This table gives band gap, ionisation energy and electron affinity for 9 films with (010) faces. The values are not measured. They were calculated with PBE0@PBE, using GPAW. The crystal structures were relaxed beforehand with a different method, PBEsol.

```
crystal             crystal structure             film  band gap (eV)  ionisation energy (eV)  electron affinity (eV)
Ga3AsP2(010)                       Cm            5.8 Å           1.63                     6.0                     4.4
Al2GaIn3As3P3(010)                 Cm            6.1 Å           1.70                     5.9                     4.2
Si2Ge3Sn(010)                    Imm2  6.1 Å, H-capped           2.33                     4.9                     2.6
GaInN2(010)                        Cm            5.0 Å           2.36                     6.5                     4.2
Ga2Se3(010)                        Cc           17.5 Å           2.88                     6.3                     3.4
SiGe(010)                          Cm  3.9 Å, H-capped           3.49                     5.8                     2.3
HfO2(010)                      P2_1/c           10.3 Å           4.01                     5.2                     1.2
LaYO3(010)                     P2_1/m            5.6 Å           4.60                     5.4                     0.8
MgZnO2(010)                        Cm            6.5 Å           4.64                     7.6                     2.9
```

Crystals with a larger band gap mostly have a smaller electron affinity. This is a tendency, not a strict rule. Ga2Se3(010) and Si2Ge3Sn(010) do not follow this tendency. Ga2Se3(010) has the larger band gap (2.88 eV against 2.33 eV), but its electron affinity is larger (3.4 eV against 2.6 eV). Among these crystals, the band gap ranges from 1.63 eV for Ga3AsP2(010) to 4.64 eV for MgZnO2(010).